Below, surface energy and band gap for 10 films that contain phosphorus. All of it was calculated in VASP 6.6.1 at the PBEsol level.

\begin{tabular}{lrrrr}
\hline
crystal & crystal structure & film & surface energy (J/m²) & band gap (eV) \\
\hline
NbP(11-20) & WC type & 9.9 Å & 2.6 & 0.00 \\
ZrP2(010) & Pnma & 5.2 Å & 1.4 & 0.00 \\
CuP2(001) & P2\_1/c & 6.8 Å & 1.4 & 0.00 \\
AlIn2P3(010) & Imm2 & 12.2 Å & 0.7 & 1.22 \\
CdGeP2(110) & I-42d & 8.1 Å & 0.7 & 0.83 \\
Ga3Sb2P(010) & Imm2 & 12.5 Å & 0.6 & 0.22 \\
In2PN(11-20) & R3m & 3.8 Å & 0.5 & 1.47 \\
In5Sb3AsP(11-20) & R3m & 6.7 Å & 0.5 & 0.27 \\
Na3PS4(001) & I-43m & 17.3 Å & 0.3 & 2.32 \\
B2PN(11-20) & P3m1 & 8.6 Å & 0.1 & 0.73 \\
\hline
\end{tabular}

As the band gap goes up, the surface energy mostly goes down. Take AlIn2P3(010) and In5Sb3AsP(11-20): the band gap is larger for AlIn2P3(010) (1.22 eV against 0.27 eV), but the surface energy is higher (0.7 J/m² against 0.5 J/m²).